**Computed values: band gaps of crystals of space group Cm**

In this example, GPAW 26.7.0 and PBE0@PBE were used to calculate the band gaps for 10 crystals of space group Cm, and the results are collected in the table below. Before these calculations, the crystal structures had been relaxed with PBE+D3(BJ). The column with the mean atomic mass is worked out from the formula and is not an output of the calculations.

```
crystal	mean atomic mass (u)	band gap (eV)
Al2GaBN4	23.8	4.985
WMoO4	57.3	2.217
NbBr2Cl2	64.7	2.471
WMoS4	68.0	1.965
AlInSe2	74.9	2.401
ZrHf3Se2S6	81.4	1.933
GaInSe2	85.6	1.715
WMoSe4	99.3	1.921
WMoTe4	131.7	1.671
Bi3SbTe6	151.4	0.907
```

One trend stands out: when the mean atomic mass is higher, the band gap is in most cases smaller. Not every pair follows it. Compare NbBr2Cl2 and WMoO4: the mean atomic mass of NbBr2Cl2 is 64.7 u, that of WMoO4 is 57.3 u, but for the band gap we find 2.471 eV for NbBr2Cl2 and 2.217 eV for WMoO4, so the band gap of NbBr2Cl2 is larger.